## Crystals that contain tellurium: formation energy, mean nearest-neighbour distance and density

Using UPET with PET-OMAD-S, formation energy, mean nearest-neighbour distance and density were computed for 14 crystals that contain tellurium, and these values make up the table below. Keep in mind that the mean atomic mass follows from the formula alone.

```
crystal              mean atomic mass (u)  formation energy (eV/atom)  mean nearest-neighbour distance (Å)  density (g/cm³)
HgSn2Pb3Te6 (C2/m)                 152.10                      −0.285                                 3.12             8.02
CdHg2Te3 (P3m1)                    149.40                      −0.214                                 2.82             7.19
ZnAu2GeTe4 (I-4)                   130.29                      −0.061                                 2.66             7.34
Nb2Te3 (C2/m)                      113.72                      −0.462                                 2.78             7.94
GeSb2Te3Se (Imm2)                  111.13                      −0.049                                 2.77             6.18
Cd5Te4S (R3m)                      110.45                      −0.400                                 2.72             5.69
Sn3Te2S (I4/mmm)                   107.23                      −0.306                                 2.95             6.23
Ga2Tl2TeSeS2 (Pma2)                102.36                      −0.500                                 2.58             6.68
MgZn2CdTe4 (P3m1)                   97.23                      −0.482                                 2.68             5.23
Zn2Cd2Te3S (Pm)                     96.30                      −0.394                                 2.57             5.59
ZnCd2Te2S (Cm)                      96.24                      −0.468                                 2.50             5.58
ScTe (wurtzite)                     86.28                      −0.717                                 2.79             4.42
Nb3Ag2TeS6 (Amm2)                   67.87                      −0.913                                 2.47             5.92
Mg6TeSe3S2 (C2)                     47.87                      −1.206                                 2.51             3.07
```

Formation energy and mean atomic mass tend to move together here, a higher formation energy mostly coming with a higher mean atomic mass. Compare GeSb2Te3Se with HgSn2Pb3Te6. With −0.049 eV/atom against −0.285 eV/atom, GeSb2Te3Se has the higher formation energy, and still its mean atomic mass is lower: 111.13 u against 152.10 u. Averaged over the 7 crystals that contain sulfur, the formation energy comes to −0.598 eV/atom, compared with −0.324 eV/atom for the rest.